**Mean nearest-neighbour distance, Fermi velocity and density for a set of crystals of space group P4/mmm**

Given: the mean nearest-neighbour distance, Fermi velocity and density of 10 crystals of space group P4/mmm, as calculated with RPBE in VASP.

| crystal | mean nearest-neighbour distance (Å) | mean Fermi velocity (×10⁵ m/s) | density (g/cm³) |
|---|---|---|---|
| AlGaCo2 | 2.50 | 2.473 | 7.381 |
| MnFe3 | 2.46 | 2.679 | 8.014 |
| Ti2MnRh | 2.62 | 3.057 | 7.368 |
| Ti2MnIr | 2.62 | 3.419 | 9.942 |
| TiAl | 2.84 | 3.670 | 3.747 |
| AgSbSe2 | 2.85 | 4.037 | 6.489 |
| PtIrSi2 | 2.64 | 5.574 | 12.963 |
| RhMo | 2.76 | 6.848 | 11.022 |
| GaInTe2 | 3.08 | 7.587 | 6.119 |
| Al2PtIr | 2.65 | 8.581 | 12.630 |

Crystals with a higher Fermi velocity mostly have a larger mean nearest-neighbour distance. Al2PtIr and AgSbSe2 go against it. Although the Fermi velocity of Al2PtIr (8.581 ×10⁵ m/s) is higher than that of AgSbSe2 (4.037 ×10⁵ m/s), its mean nearest-neighbour distance (2.65 Å) is smaller than the 2.85 Å of AgSbSe2. Another exception follows from PtIrSi2 and TiAl. Although PtIrSi2 has a higher Fermi velocity (5.574 ×10⁵ m/s, against 3.670 ×10⁵ m/s for TiAl), its mean nearest-neighbour distance is smaller: 2.64 Å against 2.84 Å. At 3.08 Å, the mean nearest-neighbour distance of GaInTe2 is the largest. At 2.46 Å, that of MnFe3 is the smallest.